Below are 16 point defects in crystals that contain sulfur, each with its outward shift of the neighbours and gap between filled and empty levels as calculated with PBEsol in VASP.

```
crystal      crystal structure                                                defect  mean outward shift of neighbours (Å)  gap between filled and empty levels (eV)
Rb4MoS4                  P-43m                    S-on-Mo antisite, cell of 36 atoms                                 0.600                                      0.00
MgZnCd2S4                 P3m1   S vacancy (next to 1 Cd and 3 Mg), cell of 31 atoms                                -0.240                                      1.67
Zn3P2S8                  P-4n2            Zn vacancy (site 1 of 2), cell of 25 atoms                                 0.199                                      1.87
In2SeS                       –             S-on-Se antisite, sheet, cell of 36 atoms                                -0.021                                      1.72
SrLuCuS3                  Cmcm                          Lu vacancy, cell of 35 atoms                                 0.074                                      0.00
Cd4Te2SeS                  R3m                    S-on-Se antisite, cell of 32 atoms                                -0.081                                      0.00
Zn6TeSeS4                 P3m1            Zn vacancy (site 4 of 6), cell of 35 atoms                                -0.257                                      0.00
Zn3Cd2Se2S3                R3m             S vacancy (site 2 of 3), cell of 29 atoms                                 0.007                                      1.37
Zn4Te2SeS                P-42m                    S-on-Se antisite, cell of 32 atoms                                -0.096                                      0.89
VCu3S4                   I-42m                           V vacancy, cell of 31 atoms                                -0.138                                      0.00
MgZnCd4S6                 P3m1             S vacancy (site 2 of 6), cell of 35 atoms                                -0.461                                      1.58
MgZn5Te3S3                P3m1     Zn-on-Te antisite (site 1 of 3), cell of 36 atoms                                -0.110                                      0.00
SrS2                    I4/mcm                           S vacancy, cell of 23 atoms                                -0.461                                      1.37
Mg8SeS7                   P3m1             S vacancy (site 1 of 7), cell of 47 atoms                                -0.227                                      2.01
Cd2SeS                    P3m1   Cd vacancy (next to 3 S and 1 Se), cell of 35 atoms                                -0.118                                      0.00
Mg6TeSe3S2                P3m1  Mg vacancy (next to 3 Se and 1 Te), cell of 47 atoms                                -0.203                                      0.00
```

Across these crystals, knowing the gap between filled and empty levels tells little about the outward shift of the neighbours. The 5 crystals that contain magnesium have a mean outward shift of the neighbours of -0.248 Å, the others a mean of -0.027 Å.